Point defects in crystals that contain oxygen: distance to the site's neighbours, maximum atomic spin moment, change in volume per atom and maximum gap near the Fermi level

So what's in the table: 11 point defects in crystals that contain oxygen, with distance to the site's neighbours, maximum atomic spin moment, change in volume per atom and maximum gap near the Fermi level for each, worked out using PBEsol in the unnamed code.

```
crystal,crystal structure,defect,mean distance to neighbours (Å),max. spin moment of an atom (μB),change in volume (%),max. gap near the Fermi level (eV)
BiFeO3,R3c,"Pt-doped, cell of 40 atoms",2.038,3.53,1.00,0.572
Ta3VO10,Pm,5% N,1.984,0.56,0.37,0.586
ScVO4,I4_1/a,"Mn-doped, cell of 24 atoms",1.700,1.45,-0.35,0.989
Mg4NiO5,C2/m,"Fe-doped, cell of 50 atoms",2.120,3.54,0.48,1.153
TiSnO4,Cmmm,"V-doped, cell of 24 atoms",1.945,0.75,-0.73,1.161
Ga2O3,R-3c,16.7% N,2.035,0.55,1.94,1.483
ZnSiO3,Imm2,"N-doped, cell of 50 atoms",1.948,0.47,0.35,1.688
LiNbO3,R3c,7.14% Te,2.045,0.14,0.30,2.098
ZrHfTi2O8,Cm,"Al-doped, cell of 36 atoms",1.920,0.19,-0.78,2.686
BaAl2O4,P6_322,"Cd-doped, cell of 42 atoms",2.087,0.15,2.52,3.402
SiO2,I-42d,"Ga-doped, cell of 48 atoms",1.817,0.11,2.18,5.525
```

Crystals with a larger maximum gap near the Fermi level mostly have a smaller maximum atomic spin moment. One exception is Fe-doped Mg4NiO5 against Ta3VO10 with 5% N: Fe-doped Mg4NiO5 has the larger maximum gap near the Fermi level (1.153 eV versus 0.586 eV), but its maximum atomic spin moment is larger, 3.54 μB versus 0.56 μB. The largest maximum atomic spin moment in the table belongs to Fe-doped Mg4NiO5, at 3.54 μB, and the smallest to Ga-doped SiO2, at 0.11 μB.